The following table gathers 16 films with (110) faces. For each of them, the surface energy and mean nearest-neighbour distance were obtained by calculation with MACE-MPA-0 in MACE.

| crystal | crystal structure | film | surface energy (J/m²) | mean nearest-neighbour distance (Å) |
|---|---|---|---|---|
| BN(110) | zinc blende | 8.9 Å | 2.88 | 1.5287 |
| SiO2(110) | I-42d | 8.8 Å | 1.89 | 1.5990 |
| BP(110) | zinc blende | 11.3 Å | 1.70 | 1.9188 |
| MgO(110) | zinc blende | 6.5 Å | 1.39 | 1.9280 |
| CoNiB(110) | Fmmm | 3.6 Å | 2.43 | 1.9686 |
| CdO(110) | rock salt | 6.8 Å | 1.08 | 2.2946 |
| MnCo2Si(110) | Heusler | 3.9 Å | 1.82 | 2.3515 |
| Ni2SiGe(110) | Pmm2 | 9.0 Å | 0.80 | 2.3559 |
| FeCo2Ge(110) | Heusler | 4.0 Å | 1.69 | 2.4234 |
| TiCo(110) | CsCl type | 12.5 Å | 1.82 | 2.4983 |
| InP(110) | zinc blende | 8.4 Å | 0.56 | 2.5347 |
| MgCdSe2(110) | I-42d | 8.5 Å | 0.35 | 2.5709 |
| HfCo(110) | CsCl type | 8.8 Å | 1.63 | 2.6025 |
| MgRh(110) | CsCl type | 10.9 Å | 1.48 | 2.6917 |
| LaHg(110) | CsCl type | 8.3 Å | 0.64 | 3.3515 |
| CsI(110) | CsCl type | 6.6 Å | 0.14 | 4.0514 |

Of all the crystals in the table, BN(110) has the highest surface energy, 2.88 J/m², and CsI(110) the lowest, 0.14 J/m². On the whole, the mean nearest-neighbour distance is smaller where the surface energy is higher. This is a tendency, not a strict law. One departure from the rule is found in TiCo(110), whose surface energy of 1.82 J/m² is higher than the 1.39 J/m² of MgO(110), while its mean nearest-neighbour distance of 2.4983 Å is larger than the 1.9280 Å of MgO(110). Averaged over the 3 crystals that contain boron, the surface energy comes to 2.34 J/m², compared with 1.18 J/m² for the rest.